Each row of the table is one of 7 crystals of space group R-3m. The columns give the maximum zone-centre phonon frequency without LO shift, transverse speed of sound and linear thermal expansion coefficient at 300 K. All entries were obtained with PBEsol in Quantum ESPRESSO 7.5.

\begin{tabular}{lrrr}
\hline
crystal & max. phonon at Γ, no LO shift (cm⁻¹) & transverse speed of sound (km/s) & linear thermal expansion at 300 K (×10⁻⁶/K) \\
\hline
YTlTe2 & 176.88 & 1.8 & 18 \\
YTlSe2 & 197.72 & 2.0 & 17 \\
RbYS2 & 268.90 & 2.8 & 14 \\
Ca2BrN & 411.53 & 3.3 & 16 \\
KYO2 & 471.52 & 3.6 & 12 \\
LiRhO2 & 507.70 & 2.8 & 16 \\
Zr2CO & 640.36 & 4.2 & 7 \\
\hline
\end{tabular}

Crystals with a higher maximum zone-centre phonon frequency without LO shift mostly have a higher transverse speed of sound as well. LiRhO2 does not fit this pattern when set beside Ca2BrN. Its maximum zone-centre phonon frequency without LO shift is higher, 507.70 cm⁻¹ against 411.53 cm⁻¹. Its transverse speed of sound is lower, 2.8 km/s against 3.3 km/s. Zr2CO has the highest maximum zone-centre phonon frequency without LO shift of the table, 640.36 cm⁻¹. YTlTe2 has the lowest, 176.88 cm⁻¹.